We calculated the band gaps of 9 crystals of space group P6_3mc. The method was TPSS, and the program was VASP. The results are in the table. We did not relax the structures here. That had been done earlier with PBE. We did not calculate the mean atomic mass. We read it off the chemical formula.

| crystal | band gap (eV) | mean atomic mass (u) |
|---|---|---|
| HfSiO4 | 5.120 | 45.10 |
| ZnS | 2.236 | 48.72 |
| HfSiC2 | 1.043 | 57.65 |
| TiSiC2 | 0.997 | 24.99 |
| ZrSiC2 | 0.693 | 35.83 |
| SnPb2C | 0.000 | 136.28 |
| ZrHfVRe3 | 0.000 | 146.55 |
| GePb2C | 0.000 | 124.76 |
| TaSiC2 | 0.000 | 58.26 |

In TiSiC2 0.997 eV, ZrSiC2 0.693 eV, HfSiC2 1.043 eV, one element moved down its group. The band gap followed no single direction. We saw a tendency in the table. Where the mean atomic mass was higher, the band gap was mostly smaller.

An exception appeared with HfSiO4. Its mean atomic mass of 45.10 u exceeded the 24.99 u of TiSiC2. Its band gap of 5.120 eV was nonetheless larger than that of TiSiC2, which was 0.997 eV. The mean band gap was 0.455 eV for the 6 crystals that contain carbon. It was 2.452 eV for all other crystals.